### A table of lattice thermal conductivity at 300 K, density, lattice parameter b and lattice parameter c for crystals of space group Amm2

This table gathers 12 crystals of space group Amm2 and gives the lattice thermal conductivity at 300 K, density, lattice parameter b and lattice parameter c of each, as r2SCAN predicts them in the unnamed code.

```
crystal      lattice thermal conductivity at 300 K (W/(m K))  density (g/cm³)  b (Å)  c (Å)
MgZnCd2Se4                                               6.2              4.9  8.441  11.95
In4SbAs3                                                13.5              5.5  8.820  12.45
Al2In2SbAs3                                             17.8              4.8  8.516  12.03
Ga4Sb3As                                                22.0              5.5  8.521  12.04
Al3InSb4                                                22.1              4.6  8.868  12.54
AlGa2InAs4                                              22.5              5.0  8.171  11.59
Al2Ga2SbP3                                              27.3              3.8  7.986  11.28
Al3InAs4                                                29.5              4.3  8.180  11.56
AlGa3Sb4                                                35.5              5.2  8.692  12.28
Al4SbAs3                                                49.2              3.9  8.217  11.59
AlGa3P4                                                 52.0              3.7  7.722  10.91
Si7Ge                                                   72.6              2.7  7.734  10.94
```

Si7Ge has the highest lattice thermal conductivity at 300 K in the table, 72.6 W/(m K), while MgZnCd2Se4 has the lowest, 6.2 W/(m K). The table shows an opposing tendency: a higher lattice thermal conductivity at 300 K usually goes with a lower density. With a lattice thermal conductivity at 300 K of 35.5 W/(m K), AlGa3Sb4 outranks Al3InSb4 at 22.1 W/(m K). Its density, however, comes out higher: 5.2 g/cm³ for AlGa3Sb4 against 4.6 g/cm³ for Al3InSb4. On average, the lattice thermal conductivity at 300 K comes to 21.1 W/(m K) for the 5 crystals that contain indium and to 37.8 W/(m K) for the rest. Whether every one of these crystals can be made is a question such calculations leave open. Some exist only on paper.